**Entropy at 298 K and mean nearest-neighbour distance across crystals of two elements**

The entropy at 298 K and mean nearest-neighbour distance shown below for 9 crystals of two elements were calculated with PBEsol, with every run done in VASP.

```
crystal             entropy at 298 K (J/(K·mol of atoms))  mean nearest-neighbour distance (Å)
CdAu3 (Cu3Au type)                                   48.9                               2.9161
InPd3 (Cu3Au type)                                   38.3                               2.8075
Sr2Sn (Pnma)                                         47.6                               3.3458
LuCd (CsCl type)                                     48.7                               3.1279
HfTi3 (Cu3Au type)                                   38.4                               2.9315
In2O3 (R-3c)                                         21.2                               2.1331
TaW2 (I4/mmm)                                        33.0                               2.7445
V2Al (I4/mmm)                                        24.3                               2.5481
RhBi (NiAs type)                                     43.2                               2.7612
```

Where the entropy at 298 K is higher, the mean nearest-neighbour distance is usually larger too. Compare CdAu3 and Sr2Sn. The entropy at 298 K of CdAu3 (48.9 J/(K·mol of atoms)) is higher than that of Sr2Sn (47.6 J/(K·mol of atoms)), but the mean nearest-neighbour distance of CdAu3 (2.9161 Å) is smaller than that of Sr2Sn (3.3458 Å). The highest entropy at 298 K in the table, 48.9 J/(K·mol of atoms), is found for CdAu3. At the other end, In2O3 has the lowest entropy at 298 K, 21.2 J/(K·mol of atoms).